The table lists shear modulus and mean nearest-neighbour distance for 13 crystals of space group P4/mmm, calculated at the MACE-MPA-0 level with MACE 0.3.16.

```
crystal     shear modulus (GPa)  mean nearest-neighbour distance (Å)
Sr2TiCrO6                  88.0                                2.118
Cr2Fe2C                   107.0                                2.024
SrCaTa2O6                  61.2                                2.182
ScInN2                    115.4                                2.303
KSrNb2O6                   84.7                                2.199
Ba2TaInO6                  79.5                                2.206
Nb4Cu3Ir                   49.0                                2.784
Fe4CoNi2Pt                 78.1                                2.535
Sr2AlBiO6                  83.9                                2.122
Ta2CuW                     77.5                                2.759
HfZn5Ni                    45.3                                2.569
NiCu                       63.6                                2.516
CaSn2PbO6                  81.0                                2.204
```

Shear modulus and mean nearest-neighbour distance tend to move in opposite directions across the table. Counter to this, the mean nearest-neighbour distance of ScInN2 (2.303 Å) is larger than that of SrCaTa2O6 (2.182 Å), although ScInN2 has the higher shear modulus (115.4 GPa against 61.2 GPa). Extremes of mean nearest-neighbour distance: Nb4Cu3Ir at 2.784 Å and Cr2Fe2C at 2.024 Å.